Films with (010) faces: computed ionisation energy, minimum direct gap and surface energy

Listed here are the ionisation energy, minimum direct gap and surface energy of 16 films with (010) faces. All values were obtained from PBEsol calculations run in the unnamed plane-wave code.

```
crystal             crystal structure    film  ionisation energy (eV)  minimum direct gap (eV)  surface energy (J/m²)
LaSi(010)                        Pnma   4.0 Å                    2.65                     0.38                  1.026
SrCaZn4P4(010)                   C2/m   6.0 Å                    4.09                     0.84                  0.854
SrZnO2(010)                      Pnma   5.0 Å                    4.11                     1.19                  1.492
Ba3MoO6(010)                     C2/m   6.0 Å                    4.36                     2.67                  0.527
TlAgTe(010)                      Pnma   9.7 Å                    4.46                     0.85                  0.329
ScAlN2(010)                    Pna2_1   6.8 Å                    4.48                     2.37                  1.852
Ge3Sn3Te3SeS2(010)                 Cm  12.4 Å                    4.72                     0.75                  0.302
TlAgSe(010)                      Pnma  11.5 Å                    4.73                     0.88                  0.346
Zn4CdTeSe4(010)                  Imm2   4.1 Å                    5.01                     1.54                  0.309
Na3Ag2Cl5(010)                   Immm   8.3 Å                    5.13                     2.05                  0.176
ZnSnAsP(010)                       Cc   4.1 Å                    5.21                     1.31                  0.600
AlIn2P3(010)                     Imm2  18.2 Å                    5.29                     1.45                  0.715
GeTe2O6(010)                   P2_1/c  13.8 Å                    6.78                     2.56                  0.801
LaTaO4(010)                      P2/c  17.0 Å                    6.83                     3.89                  0.651
NbAlO4(010)                      Pnc2   6.9 Å                    7.56                     2.83                  1.810
SnO2(010)                        Pbca   9.7 Å                    8.16                     1.80                  1.367
```

The values of minimum direct gap show no clear dependence on surface energy here. The highest surface energy in the table is found for ScAlN2(010) (1.852 J/m²), and the lowest surface energy for Na3Ag2Cl5(010) (0.176 J/m²). The 3 crystals that contain aluminium have a mean surface energy of 1.459 J/m². For the remaining crystals it is 0.675 J/m².